**Computed mean nearest-neighbour distance and net spin moment per atom for a set of films that contain manganese**

The table contains 15 films that contain manganese. For each crystal it shows the mean nearest-neighbour distance and net spin moment per atom, calculated with PBEsol in VASP.

```
crystal           crystal structure                     film  mean nearest-neighbour distance (Å)  net moment per atom (μB)
MnFe2Co(110)                   P4mm                    3.9 Å                               2.3553                     2.649
MnS(001)                  rock salt                    7.4 Å                               2.4732                     2.269
MnFeCoO3(001)                     –  13 Å, Mn at the surface                               2.0759                     1.924
MnNi2Sb(110)                Heusler                    6.3 Å                               2.5202                     1.063
Li2MnO2(0001)                 P-3m1                   10.5 Å                               1.9950                     1.000
MnSe(001)                         –   8 Å, Mn at the surface                               2.5998                     2.324
MnSb(11-20)               NiAs type                    8.0 Å                               2.6539                     1.595
MnCoNiPt(110)                  Pmm2                    8.5 Å                               2.4628                     1.583
Y5Mn5Al3Ga2(100)                  –  10 Å, Ga at the surface                               2.5875                     0.841
MnCoAs(100)                    Pmm2                    8.8 Å                               2.3410                     1.082
MnO(001)                  rock salt                   10.8 Å                               2.1698                     2.347
MnFeNi2(110)                   Pmmm                    4.0 Å                               2.3605                     1.941
MnRh2Ge(110)                Heusler                    8.5 Å                               2.5316                     1.075
MnRh(110)                 CsCl type                    4.2 Å                               2.5446                     2.012
Mn2Fe3(100)                    C2/m                   11.5 Å                               2.3799                     1.901
```

- Of all crystals in the table, MnSb(11-20) has the largest mean nearest-neighbour distance and Li2MnO2(0001) the smallest.
- The net spin moment per atom does not follow the mean nearest-neighbour distance in any clear way for these crystals.
- For MnNi2Sb(110) and MnRh(110), the mean nearest-neighbour distance is 2.5202 Å and 2.5446 Å, respectively, which is nearly the same. The net spin moment per atom is 1.063 μB and 2.012 μB, which is clearly different.